For 11 point defects in crystals that contain gallium, the maximum gap near the Fermi level and defect formation energy were calculated with PBEsol. The calculations were done in CP2K 2026.2. The table shows the results.

```
crystal       crystal structure                                                    defect  max. gap near the Fermi level (eV)  defect formation energy (eV)
ScGa2InO6                    R3                       Sc-on-In antisite, cell of 40 atoms                                3.04                          -5.2
Na2AlGaO4                  C2/m       O vacancy (next to 2 Al and 1 Ga), cell of 31 atoms                                2.57                           6.0
AlGa3GeO8                    Cm                 O vacancy (site 4 of 8), cell of 25 atoms                                2.46                           4.0
MgAlGaSe4                   I-4                       Ga-on-Al antisite, cell of 35 atoms                                2.06                           0.6
Sc2GaInO6                 P-3m1       O vacancy (next to 3 Ga and 1 Sc), cell of 29 atoms                                1.43                           3.8
AlGaS3                     C2/m                          S interstitial, cell of 31 atoms                                0.69                           1.5
Al3Ga2InAs6                  Cm                          O interstitial, cell of 25 atoms                                0.69                          -1.5
Y3Al2GaIn2N8                 Cm  N vacancy (next to 2 Al, 1 Ga and 3 Y), cell of 31 atoms                                0.59                           3.4
GaInP2                      R3m                        P-on-In antisite, cell of 28 atoms                                0.58                           1.6
Al2GaSb3                   P3m1                              Ga vacancy, cell of 23 atoms                                0.50                           1.8
ScGaInN3                   P3m1                          N interstitial, cell of 25 atoms                                0.22                           3.0
```

There is no obvious pattern linking the defect formation energy to the maximum gap near the Fermi level in these data. I split the table into two groups. The 4 crystals that contain oxygen have a mean maximum gap near the Fermi level of 2.38 eV. For the rest, the mean is 0.76 eV.